We calculated the band gap, effective electron mass and effective hole mass of 9 crystals that contain scandium with PBE, using Quantum ESPRESSO 7.5, and collect the results here. Before these calculations, all structures had been relaxed with PBEsol. Only the mean atomic mass is not a calculated result. It is obtained from the chemical formula.

| crystal | structure | band gap (eV) | mean atomic mass (u) | electron mass (mₑ) | hole mass (mₑ) |
|---|---|---|---|---|---|
| Sc3TaO7 | C222_1 | 3.495 | 39 | 1.519 | 1.98 |
| LaSc2S4I | P4/mmm | 0.760 | 60 | 0.776 | 0.61 |
| Sc3InO6 | R3 | 4.056 | 35 | 0.608 | 2.17 |
| Sc5GaN6 | P-6m2 | 1.010 | 32 | 0.536 | 0.32 |
| Sc2AlN3 | Cmc2_1 | 0.815 | 26 | 0.501 | 0.42 |
| ScAl2InO6 | R3 | 3.523 | 31 | 0.422 | 2.01 |
| Sc2Sn2O7 | Fd-3m | 2.928 | 40 | 0.406 | 1.05 |
| ScGaO3 | P3m1 | 2.814 | 33 | 0.391 | 1.10 |
| YScGaN3 | P3m1 | 0.807 | 41 | 0.362 | 0.66 |

The effective hole mass is largest for Sc3InO6, with 2.17 mₑ, and smallest for Sc5GaN6, with 0.32 mₑ. On the whole, a larger band gap goes with a larger effective hole mass, but not in every case. One exception is Sc5GaN6, with a band gap of 1.010 eV and an effective hole mass of 0.32 mₑ, compared with LaSc2S4I, with a band gap of 0.760 eV and an effective hole mass of 0.61 mₑ. Its band gap is larger, but its effective hole mass is smaller. Crystals that contain oxygen, 5 in this table, average 1.66 mₑ in effective hole mass, while the others average 0.50 mₑ. Band gaps calculated with PBE are usually smaller than measured ones.